For 12 crystals of space group P6/mmm, the density and volume per atom were calculated with PET-MAD-S 1.6, using UPET, and the results are collected in the following table. The mean atomic mass is included for reference. It is fixed by the formula and does not come from the calculations.

```
crystal  density (g/cm³)  volume per atom (Å³)  mean atomic mass (u)
MoO3                4.01                14.894                    36
NbP2                5.81                14.754                    52
SrW6O18             6.83                14.387                    59
MoSi2               6.23                13.509                    51
NbAu2              15.62                17.256                   162
SrHg2               9.43                28.688                   163
ScP2                3.62                16.342                    36
Ta                 16.47                18.239                   181
BaAs2               5.55                28.628                    96
HfBe5               6.12                10.111                    37
ReMoO6              5.37                14.629                    47
CsAu2               8.76                33.306                   176
```

The largest volume per atom in the table is found for CsAu2, at 33.306 Å³, and the smallest volume per atom for HfBe5, at 10.111 Å³. On the whole, a larger volume per atom is accompanied by a higher mean atomic mass, though some exceptions occur. The trend does not hold for ScP2 and SrW6O18: although ScP2 has the larger volume per atom of the two (16.342 Å³ against 14.387 Å³), its mean atomic mass of 36 u is lower than the 59 u of SrW6O18. A similar volume per atom does not guarantee a similar mean atomic mass. For SrHg2 and BaAs2, the volume per atom is 28.688 Å³ and 28.628 Å³, but the mean atomic mass is 163 u and 96 u.